Electron affinity, ionisation energy and band gap for a set of sheets that contain chlorine

For 10 sheets that contain chlorine, the electron affinity, ionisation energy and band gap were calculated with r2SCAN using GPAW. The values are given below. The crystal structures had been relaxed beforehand with PBEsol, a different method from the one used here.

| crystal | electron affinity (eV) | ionisation energy (eV) | band gap (eV) |
|---|---|---|---|
| LuCl3 | 2.73 | 8.60 | 5.87 |
| CaCdCl4 | 3.52 | 8.40 | 4.88 |
| CdHgCl4 | 4.59 | 8.00 | 3.41 |
| LiBiCl4 | 4.39 | 7.67 | 3.28 |
| NaBiCl4 | 4.55 | 7.76 | 3.21 |
| BiClO | 4.39 | 7.60 | 3.21 |
| KBiCl4 | 4.58 | 7.66 | 3.08 |
| TiCdCl6 | 5.77 | 8.17 | 2.40 |
| CrBr2Cl | 4.62 | 6.91 | 2.29 |
| ZrHfP2Cl2 | 4.62 | 6.07 | 1.45 |

In terms of electron affinity, TiCdCl6 comes out on top with 5.77 eV, and LuCl3 at the bottom with 2.73 eV. A larger band gap mostly goes together with a smaller electron affinity in this table. An exception is found for CdHgCl4 and BiClO: CdHgCl4 has the larger band gap of the two (3.41 eV against 3.21 eV), yet its electron affinity is larger (4.59 eV against 4.39 eV).